# Volume per atom, maximum atomic spin moment and formation energy of crystals that contain vanadium

The table lists the volume per atom, maximum atomic spin moment and formation energy of 13 crystals that contain vanadium, calculated with PBE+U in VASP.

```
crystal             volume per atom (Å³)  max. spin moment of an atom (μB)  formation energy (eV/atom)
V4PbO8 (C2/m)                      14.58                              1.86                      -2.303
NaV2BiO6 (P1)                      11.76                              0.99                      -2.199
Ca5V5O14 (P1)                      12.90                              2.06                      -2.876
Rb4VSbO5 (Cm)                      25.53                              0.00                      -1.861
VFe2CoO6 (P-1)                     10.19                              4.24                      -1.748
MgV3Mn4O12 (R-3)                   10.62                              4.42                      -2.248
VInCoF6 (P4_2nm)                   14.23                              2.78                      -2.537
TiV4Pb5O15 (Cmm2)                  14.43                              1.04                      -2.241
K2V2CoO7 (P-42_1m)                 17.53                              2.68                      -2.276
Cs3LuV2O8 (P-3m1)                  19.50                              0.00                      -2.732
Rb3VPdO4 (Cmcm)                    20.32                              1.75                      -1.650
Li4V3FeO8 (C2/m)                    9.41                              4.25                      -2.365
V2AgPdF11 (P-1)                    14.10                              1.46                      -2.423
```

The formation energy ranges from -2.876 eV/atom for Ca5V5O14 to -1.650 eV/atom for Rb3VPdO4. Across these entries, volume per atom and formation energy vary without a clear connection.